Crystals that contain palladium: mean nearest-neighbour distance and formation energy

We calculated the mean nearest-neighbour distance and formation energy of 6 crystals that contain palladium. The method was vdW-DF3-opt2, and the program was Quantum ESPRESSO 7.5. The mean atomic mass in the table comes from the formula alone. No calculation was needed for it.

```
crystal        structure  mean nearest-neighbour distance (Å)  mean atomic mass (u)  formation energy (eV/atom)
PdPtSi      half-Heusler                                2.469                   110                     −0.6447
VPdPt               Pmmn                                2.666                   117                     −0.4345
AgPd2Sn           P4/mmm                                2.808                   110                     −0.3037
Nb2PdSe2S4          C2/m                                2.438                    64                     −0.9098
VPd2                Immm                                2.678                    88                     −0.2910
VPdPt               Pmmm                                2.679                   117                     −0.4368
```

The mean nearest-neighbour distance of AgPd2Sn is the largest in this set, at 2.808 Å. At the other end, Nb2PdSe2S4 has a mean nearest-neighbour distance of 2.438 Å. Crystals with a larger mean nearest-neighbour distance tend to have a higher formation energy. The trend is not strict. AgPd2Sn and VPd2 run against this trend. AgPd2Sn has the larger mean nearest-neighbour distance (2.808 Å against 2.678 Å). Yet its formation energy is lower, at −0.3037 eV/atom against −0.2910 eV/atom.